Crystals that contain gallium: band gap, effective electron mass and mean nearest-neighbour distance

Calculations with MS2 in VASP gave the band gap, effective electron mass and mean nearest-neighbour distance listed here for 9 crystals that contain gallium. Unlike the other columns, the mean atomic mass follows directly from each formula.

```
crystal             band gap (eV)  mean atomic mass (u)  electron mass (mₑ)  mean nearest-neighbour distance (Å)
Al3Ga2Sb4As (Imm2)           0.87                 78.24                0.12                                 2.61
AlGaSbAs (R3m)               0.70                 73.35                0.23                                 2.51
GaAlP2 (P3m1)                1.87                 39.66                0.29                                 2.36
Y2GaInN4 (I-4m2)             1.65                 52.30                0.22                                 2.18
Sc3AlGaN5 (Cm)               1.15                 30.16                0.39                                 2.13
YGaN2 (R3m)                  1.15                 46.66                0.14                                 2.02
GaAgO2 (R-3m)                0.65                 52.40                0.33                                 2.02
K2GaBO4 (F-43m)              3.97                 27.84                0.43                                 1.93
ScAl2Ga2N5 (R3m)             2.66                 30.84                0.23                                 1.93
```

K2GaBO4 has the largest effective electron mass, 0.43 mₑ, while Al3Ga2Sb4As has the smallest, 0.12 mₑ. The effective electron mass and the mean atomic mass tend to move in opposite directions: a larger effective electron mass usually goes with a lower mean atomic mass. AlGaSbAs departs from this pattern relative to YGaN2. Its effective electron mass is larger, 0.23 mₑ against 0.14 mₑ, while its mean atomic mass is higher, 73.35 u against 46.66 u. The same holds for GaAgO2 and ScAl2Ga2N5: although the effective electron mass of GaAgO2 is larger, at 0.33 mₑ against 0.23 mₑ for ScAl2Ga2N5, the mean atomic mass of GaAgO2 is higher, at 52.40 u against 30.84 u.

Whether each of these crystals can be made is not shown by such calculations. Some exist only on paper.